# Band gap and formation energy of crystals that contain oxygen

For each of 8 crystals that contain oxygen, the band gap and formation energy were calculated with PBE, using SIESTA 5.4.2, and are entered in the table.

| crystal | band gap (eV) | formation energy (eV/atom) |
|---|---|---|
| Ca3MgO4 (Pm-3m) | 3.2 | −2.92 |
| ZrMoO2 (P-6) | 0.0 | −1.67 |
| YGaO3 (R-3c) | 3.6 | −2.68 |
| Si2P2O (I4/mmm) | 0.0 | −0.60 |
| Sr2RuSnO6 (I4/m) | 0.0 | −2.01 |
| Nb2CO (P3m1) | 0.0 | −0.89 |
| KScZr2O6 (P4/mmm) | 1.6 | −3.03 |
| ZrHf2GeO8 (C2/m) | 1.7 | −2.79 |

On the whole, crystals with a larger band gap have a lower formation energy, though not without exception. The trend fails for YGaO3 and KScZr2O6. Although the band gap of YGaO3 is larger (3.6 eV, against 1.6 eV), its formation energy is higher, at −2.68 eV/atom against −3.03 eV/atom. Band gaps from PBE are usually smaller than measured ones.